**Films with (010) faces that contain silicon compared by work function, mean nearest-neighbour distance and surface energy**

For 18 films with (010) faces that contain silicon, the following table gives the work function, mean nearest-neighbour distance and surface energy as calculated with PBEsol in GPAW.

| crystal | crystal structure | film | work function (eV) | mean nearest-neighbour distance (Å) | surface energy (J/m²) |
|---|---|---|---|---|---|
| Si4GeC(010) | Imm2 | 3.7 Å | 4.72 | 2.207 | 1.061 |
| Ni2SiGe(010) | Pmn2_1 | 10.5 Å | 4.73 | 2.306 | 1.971 |
| NiIrSiGe(010) | Pmc2_1 | 11.8 Å | 4.86 | 2.335 | 2.740 |
| NiPtSiGe(010) | Pmc2_1 | 17.6 Å | 4.77 | 2.355 | 2.110 |
| TiIrSi2(010) | Pmc2_1 | 4.6 Å | 4.83 | 2.423 | 1.712 |
| TiVSi4(010) | Amm2 | 6.9 Å | 4.55 | 2.446 | 1.999 |
| HfMoSi(010) | Pnma | 3.5 Å | 3.97 | 2.466 | 2.651 |
| TiNbSi4(010) | Amm2 | 7.0 Å | 4.61 | 2.469 | 2.050 |
| TiSiGe(010) | Fdd2 | 4.3 Å | 4.20 | 2.487 | 1.772 |
| TiSi2(010) | Fddd | 12.3 Å | 4.64 | 2.509 | 2.176 |
| MoSiGe(010) | Fdd2 | 4.4 Å | 4.41 | 2.518 | 1.912 |
| HfPdSi(010) | Pnma | 5.8 Å | 4.43 | 2.526 | 2.518 |
| Sc2Pt3Si2(010) | Pbam | 13.0 Å | 3.73 | 2.526 | 2.020 |
| Ti2AlSi3(010) | Amm2 | 7.2 Å | 4.28 | 2.535 | 2.292 |
| WMoSi4(010) | Cmmm | 11.7 Å | 4.49 | 2.551 | 2.721 |
| TaWSi2Ge2(010) | Amm2 | 4.6 Å | 4.54 | 2.576 | 2.029 |
| WSiGe(010) | Cmmm | 12.0 Å | 4.43 | 2.585 | 2.093 |
| TiSi(010) | Cmmm | 12.4 Å | 3.65 | 2.620 | 1.361 |

The mean nearest-neighbour distance and the work function mostly pull in opposite directions here: a larger mean nearest-neighbour distance usually comes with a smaller work function. TaWSi2Ge2(010) goes against this: its mean nearest-neighbour distance is larger than that of HfMoSi(010) (2.576 Å against 2.466 Å), yet its work function is larger (4.54 eV against 3.97 eV). Of all the crystals in the table, TiSi(010) has the largest mean nearest-neighbour distance at 2.620 Å, while Si4GeC(010) has the smallest mean nearest-neighbour distance at 2.207 Å.